The table below lists the minimum direct gaps of 10 crystals of space group Cc, as calculated with PBE in CP2K 2026.2. No calculation was needed for the mean atomic mass, which was derived from the formula of each crystal.

```
crystal,mean atomic mass (u),minimum direct gap (eV)
ScSbTe3,110,0.761
Au2SnS3,101,1.020
ScInTe3,109,1.208
SiC2N4,15,1.741
AlAuSeS,84,1.910
Lu4NbInO10,67,2.983
Lu4NbAlO10,61,3.474
Lu4NbGaO10,64,3.499
YMg2NbO6,33,3.542
CO2,15,7.186
```

No crystal in the table exceeded CO2 in minimum direct gap (7.186 eV), and none fell below ScSbTe3 (0.761 eV). The table showed a tendency for the mean atomic mass to be lower in crystals where the minimum direct gap was larger. Compared with SiC2N4, Lu4NbGaO10 had a larger minimum direct gap, 3.499 eV against 1.741 eV, and yet a higher mean atomic mass, 64 u against 15 u, contrary to the tendency. Along the series Lu4NbAlO10 3.474 eV, Lu4NbGaO10 3.499 eV, Lu4NbInO10 2.983 eV, steps down the group did not all move the minimum direct gap in the same direction. Averaged over the 5 crystals that contain oxygen, the minimum direct gap was 4.137 eV, and over the remaining ones 1.328 eV.